Calculated volume per atom, maximum zone-centre phonon frequency without LO shift and minimum optical phonon frequency of crystals of space group P-4m2

The table below lists the volume per atom, maximum zone-centre phonon frequency without LO shift and minimum optical phonon frequency I have calculated so far for 11 crystals of space group P-4m2, using PET-OMat-S in UPET 0.3.1.

```
crystal        volume per atom (Å³)  max. phonon at Γ, no LO shift (cm⁻¹)  min. optical phonon at Γ (cm⁻¹)
Zr2Hf4SiGeO16                  12.4                                940.82                              -87
ZrTiO4                         10.9                                651.52                             -141
GePbC2                         15.3                                617.40                              132
KNbCuN2                        17.5                                437.07                               65
Sn2NCl                         22.2                                400.86                              -45
AlGa7As8                       23.8                                368.36                               41
Li2VTe2                        26.7                                326.77                               64
Rb2Cd2I3Cl3                    36.7                                228.04                              -61
ZnCdSe2                        26.6                                185.08                               53
Ni3Pt3Pb2                      15.8                                176.53                               53
La2ZnNiSb4                     25.1                                174.93                              -37
```

Rb2Cd2I3Cl3 comes out with the largest volume per atom in the table, 36.7 Å³, while the smallest volume per atom, 10.9 Å³, belongs to ZrTiO4. As far as I can see, the maximum zone-centre phonon frequency without LO shift tends to run against the volume per atom: where the volume per atom is larger, the maximum zone-centre phonon frequency without LO shift is usually lower. The trend does not hold for AlGa7As8 and Ni3Pt3Pb2. Although the volume per atom of AlGa7As8 is larger (23.8 Å³ compared with 15.8 Å³), its maximum zone-centre phonon frequency without LO shift of 368.36 cm⁻¹ is higher than the 176.53 cm⁻¹ of Ni3Pt3Pb2. In the table of phonon frequencies, I list imaginary frequencies as negative numbers. A negative entry therefore means that the structure is not stable in this form.